**Densities of states near the Fermi level across crystals of space group R3**

For this table we took 10 crystals of space group R3 and ran PBE calculations in VASP to get their densities of states near the Fermi level. Unlike the other columns, the mean atomic mass needed no calculation, since the formula fixed it.

| crystal | DOS within 0.2 eV of the Fermi level (states/eV per atom) | mean atomic mass (u) |
|---|---|---|
| Ni3RuSn4 | 0.5 | 94 |
| MnSnS3 | 0.3 | 54 |
| FeRuSb2O6 | 0.7 | 50 |
| Sc2RuBiO6 | 0.5 | 50 |
| Al2RuBiO6 | 0.4 | 46 |
| Sc2MnBiO6 | 0.4 | 45 |
| VAl2BiO6 | 0.5 | 41 |
| VCr3Si4 | 0.9 | 40 |
| Ti2Ni2P3F3 | 0.7 | 36 |
| Si7C | 0.1 | 26 |

Knowing the density of states near the Fermi level of a crystal in this set told us little about its mean atomic mass. For density of states near the Fermi level, the range ran from 0.1 states/eV per atom for Si7C up to 0.9 states/eV per atom for VCr3Si4.